## Crystals that contain sulfur and their band gap, density, net spin moment per atom and volume per atom

Here we collect the band gap, density, net spin moment per atom and volume per atom of 6 crystals that contain sulfur. The values come from calculations with PBE, run in the unnamed plane-wave code. With PBE, volumes tend to be slightly too large. The densities are then slightly too low.

| crystal | structure | band gap (eV) | density (g/cm³) | net moment per atom (μB) | volume per atom (Å³) |
|---|---|---|---|---|---|
| MoSn3S8 | R-3m | 0.0 | 4.053 | 0.161 | 24.193 |
| LiMn4CuS8 | F-43m | 0.0 | 3.901 | 0.715 | 16.624 |
| CdNi3Ge4S8 | Pm | 0.0 | 3.876 | 0.067 | 22.373 |
| CrAl3Cd2S8 | R-3m | 1.4 | 3.680 | 0.214 | 19.799 |
| NaFe2S4 | P2/m | 0.0 | 3.345 | 0.428 | 18.648 |
| CuSO4 | F-43m | 0.0 | 2.146 | 0.167 | 20.581 |

The volume per atom and the net spin moment per atom tend to move in opposite directions. A larger volume per atom usually goes with a smaller net spin moment per atom. MoSn3S8 and CdNi3Ge4S8 break the pattern. The volume per atom is 24.193 Å³ for MoSn3S8 and 22.373 Å³ for CdNi3Ge4S8. The net spin moment per atom is 0.161 μB for MoSn3S8 and 0.067 μB for CdNi3Ge4S8, so that of MoSn3S8 is larger. The smallest volume per atom belongs to LiMn4CuS8 (16.624 Å³). The largest belongs to MoSn3S8 (24.193 Å³).